### Results for films with (010) faces: electron affinity, ionisation energy and minimum direct gap

The table below lists the electron affinity, ionisation energy and minimum direct gap of 17 films with (010) faces, all calculated with PBEsol in GPAW. The structures used here come from an earlier relaxation with r2SCAN.

| crystal | crystal structure | film | electron affinity (eV) | ionisation energy (eV) | minimum direct gap (eV) |
|---|---|---|---|---|---|
| CaH2(010) | Pnma | 5.3 Å | 1.2 | 4.5 | 3.33 |
| Pb3Se2S(010) | Immm | 9.1 Å | 3.6 | 4.4 | 0.83 |
| ZnHg2Te3(010) | Imm2 | 20.6 Å | 4.6 | 5.0 | 0.37 |
| Al2GaAsP2(010) | Imm2 | 7.8 Å | 4.2 | 5.4 | 1.68 |
| Ga3In2As5(010) | Cm | 6.2 Å | 4.6 | 5.0 | 0.73 |
| BiSeI(010) | Pnma | 4.2 Å | 3.7 | 5.8 | 2.07 |
| GaIn2SbAs2(010) | Cm | 6.4 Å | 4.4 | 4.8 | 0.77 |
| Ga2In2SbAs3(010) | Cm | 10.6 Å | 4.1 | 4.7 | 0.65 |
| Al2Ga2AsP3(010) | Cm | 7.9 Å | 4.2 | 5.4 | 1.54 |
| Al3Ga2P5(010) | Cm | 7.7 Å | 4.2 | 5.6 | 1.54 |
| GaInTeS2(010) | Imm2 | 15.0 Å | 3.3 | 5.1 | 1.83 |
| Cd3SeS2(010) | Imm2 | 18.8 Å | 4.8 | 5.8 | 1.07 |
| PbSO3(010) | P2_1/m | 10.6 Å | 2.9 | 5.8 | 2.91 |
| Al3SbPN(010) | Cm | 3.6 Å | 3.7 | 5.4 | 2.05 |
| AlGaIn2P4(010) | Cm | 10.1 Å | 4.3 | 5.4 | 1.39 |
| B4PN3(010) | Cm | 6.8 Å | 4.4 | 5.6 | 1.72 |
| Ga6As5P(010) | Cm | 6.0 Å | 4.8 | 5.1 | 0.65 |

There is a rough trend that the minimum direct gap is smaller where the electron affinity is larger. The trend breaks for B4PN3(010) and Pb3Se2S(010). B4PN3(010) has an electron affinity of 4.4 eV and Pb3Se2S(010) one of 3.6 eV, yet the minimum direct gap is 1.72 eV for B4PN3(010) and 0.83 eV for Pb3Se2S(010), so larger for B4PN3(010).